Crystals of space group P4mm compared by minimum direct gaps

Below are the minimum direct gaps of 11 crystals of space group P4mm. The values are results of PBEsol calculations carried out with GPAW 26.7.0. Before the calculations, the structures were relaxed using rev-vdW-DF2. The mean atomic mass depends only on the formula and is therefore not a calculated result.

\begin{tabular}{lrr}
\hline
crystal & mean atomic mass (u) & minimum direct gap (eV) \\
\hline
PbZrO3 & 69 & 2.5 \\
PbTiO3 & 61 & 2.2 \\
ZnSnO2 & 54 & 1.9 \\
ZnPbO2 & 76 & 1.8 \\
SnPbO2 & 89 & 1.8 \\
MgSn3O4 & 56 & 1.7 \\
ZnSn3O4 & 61 & 1.6 \\
SrSnO2 & 60 & 1.3 \\
CdSn3O4 & 67 & 1.2 \\
BaSnO2 & 72 & 1.1 \\
Mg3CdS4 & 39 & 0.5 \\
\hline
\end{tabular}

A clear trend of the mean atomic mass with the minimum direct gap is not found for these crystals.